Calculated outward shift of the neighbours and defect formation energy for 8 nitrogen vacancies in crystals that contain nitrogen (PET-MAD-S 1.6, UPET).

```
crystal     crystal structure                                                    defect  mean outward shift of neighbours (Å)  defect formation energy (eV)
B2PN                      R3m                               N vacancy, cell of 51 atoms                                 −0.40                         2.707
AlGaIn5N7                 R3m                 N vacancy (site 4 of 7), cell of 41 atoms                                 −0.08                         1.079
WMo3N4                  P-6m2        N vacancy (next to 3 Mo and 3 W), cell of 31 atoms                                  0.00                         1.589
AlIn7N8                    Cm                 N vacancy (site 1 of 6), cell of 31 atoms                                  0.01                         1.579
Zr3HfNb2N6              P-6m2                 N vacancy (site 1 of 3), cell of 47 atoms                                  0.01                         3.829
HfTi2N3                  Immm                 N vacancy (site 1 of 2), cell of 29 atoms                                  0.02                         2.885
YSc2AlN4                 P2/m  N vacancy (next to 1 Al, 3 Sc and 2 Y), cell of 31 atoms                                  0.05                         4.079
HfTiCN                    R3m                               N vacancy, cell of 27 atoms                                  0.06                         3.514
```

The outward shift of the neighbours broadly follows the defect formation energy: a higher defect formation energy usually comes with a larger outward shift of the neighbours. Compare the N vacancy in B2PN with the N vacancy in AlIn7N8: the N vacancy in B2PN has the higher defect formation energy (2.707 eV against 1.579 eV) but the smaller outward shift of the neighbours (−0.40 Å against 0.01 Å).

Neutral defects only, with energies taken relative to the pure elements as the source and sink of atoms.